For 19 crystals that contain arsenic, the shear modulus, mean nearest-neighbour distance and Debye temperature were calculated with PET-MAD-S 1.6, using UPET. The results are given in the following table.

| crystal | shear modulus (GPa) | mean nearest-neighbour distance (Å) | elastic Debye temperature (K) |
|---|---|---|---|
| Hf2AsP (P6_3/mmc) | 81.34 | 2.61 | 350.4 |
| CdGeAs2 (I-42d) | 29.64 | 2.50 | 262.8 |
| BeCdGe2As4 (I-4) | 37.01 | 2.37 | 312.1 |
| Al2SbAs (P3m1) | 32.08 | 2.53 | 317.2 |
| Ga2AsP (R3m) | 44.58 | 2.39 | 364.1 |
| Ag3Bi2AsSe6 (P-3m1) | 20.04 | 2.85 | 190.1 |
| Al5InSb4As2 (P3m1) | 28.18 | 2.58 | 277.3 |
| Ga6Sb3As2P (Cm) | 35.63 | 2.48 | 292.4 |
| Lu4AsPSe3 (P-6m2) | 20.13 | 2.76 | 186.3 |
| IrAsS (Pmn2_1) | 93.23 | 2.38 | 397.3 |
| AlB3As2P2 (R3m) | 83.78 | 2.08 | 627.0 |
| Al2Ga2InAs5 (Cm) | 37.06 | 2.47 | 320.9 |
| Al4AsP3 (P-43m) | 45.08 | 2.39 | 487.8 |
| Al2In2As3P (Pm) | 34.25 | 2.47 | 313.0 |
| AlIn3SbAsP2 (Ima2) | 27.46 | 2.51 | 264.1 |
| CdPbAsP (P-4) | 21.23 | 2.61 | 201.9 |
| Si2As2O (Cmc2_1) | 33.78 | 1.94 | 364.9 |
| MgCdSi2As4 (I-4) | 32.46 | 2.43 | 316.6 |
| Lu4As3P (Pm-3m) | 70.07 | 2.81 | 327.3 |

The largest mean nearest-neighbour distance in the table was found for Ag3Bi2AsSe6 (2.85 Å), the smallest for Si2As2O (1.94 Å). In most cases, a larger mean nearest-neighbour distance was accompanied by a lower Debye temperature. A comparison of Lu4As3P and CdGeAs2 gave a contrary result: Lu4As3P had a larger mean nearest-neighbour distance (2.81 Å, against 2.50 Å for CdGeAs2), but its Debye temperature was higher (327.3 K, against 262.8 K).